**Electronic permittivity, density, minimum optical phonon frequency and volume per atom across crystals that contain chlorine**

Using VASP with PBE, the electronic permittivity, density, minimum optical phonon frequency and volume per atom were calculated for 8 crystals that contain chlorine, and the results are collected below.

```
crystal     structure  electronic relative permittivity  density (g/cm³)  min. optical phonon at Γ (cm⁻¹)  volume per atom (Å³)
KNaCl2          P-3m1                              2.40            2.009                               92                 27.48
Cs2LiInCl6      Fm-3m                              3.03            3.459                               48                 28.82
Cs2TiCl6        Fm-3m                              2.97            2.962                               42                 32.79
K3BrCl2         P-3m1                              2.63            2.480                               76                 29.92
Cs2NaInCl6      Fm-3m                              2.82            3.296                               30                 31.05
K2NaCl3         P-3m1                              2.36            1.974                               71                 29.10
Rb3BrCl2        P-3m1                              2.66            3.338                               59                 33.76
Cs3BrCl2        P-3m1                              2.80            3.897                               47                 39.03
```

The table shows minimum optical phonon frequency and electronic permittivity moving in opposite directions: where the minimum optical phonon frequency is higher, the electronic permittivity is mostly lower. The tendency does not hold for Cs2LiInCl6 and Cs2NaInCl6. Although Cs2LiInCl6 has a higher minimum optical phonon frequency (48 cm⁻¹, against 30 cm⁻¹ for Cs2NaInCl6), its electronic permittivity of 3.03 is higher than the 2.82 of Cs2NaInCl6. Averaged over the 3 crystals that contain potassium, the minimum optical phonon frequency is 80 cm⁻¹. For the remaining crystals the mean is 45 cm⁻¹.